Band gaps of crystals of space group Cmcm

This table holds band gaps for 8 crystals of space group Cmcm. The calculations used PBE as implemented in FLEUR. The mean atomic mass was not computed. It is taken from each formula.

```json
[
  {"crystal": "TlCl", "mean atomic mass (u)": 119.9, "band gap (eV)": 2.606},
  {"crystal": "Na2AuSb", "mean atomic mass (u)": 91.2, "band gap (eV)": 0.311},
  {"crystal": "BaSi", "mean atomic mass (u)": 82.7, "band gap (eV)": 0.000},
  {"crystal": "Na2AuAs", "mean atomic mass (u)": 79.5, "band gap (eV)": 0.362},
  {"crystal": "Na2AuP", "mean atomic mass (u)": 68.5, "band gap (eV)": 0.323},
  {"crystal": "TaNb2N3", "mean atomic mass (u)": 68.1, "band gap (eV)": 0.000},
  {"crystal": "CeNiSi2", "mean atomic mass (u)": 63.7, "band gap (eV)": 0.000},
  {"crystal": "Li2Al", "mean atomic mass (u)": 13.6, "band gap (eV)": 0.000}
]
```

Replacing one element by the next in its group does not move the band gap in one direction (Na2AuP 0.323 eV, Na2AuAs 0.362 eV, Na2AuSb 0.311 eV). Crystals with a higher mean atomic mass mostly have a larger band gap as well. The trend fails for Na2AuSb and Na2AuAs. Na2AuSb has the higher mean atomic mass of the two, 91.2 u against 79.5 u. Still, its band gap is smaller, at 0.311 eV against 0.362 eV. BaSi and Na2AuP are also an exception. BaSi has the higher mean atomic mass (82.7 u against 68.5 u), but its band gap is smaller: 0.000 eV against 0.323 eV.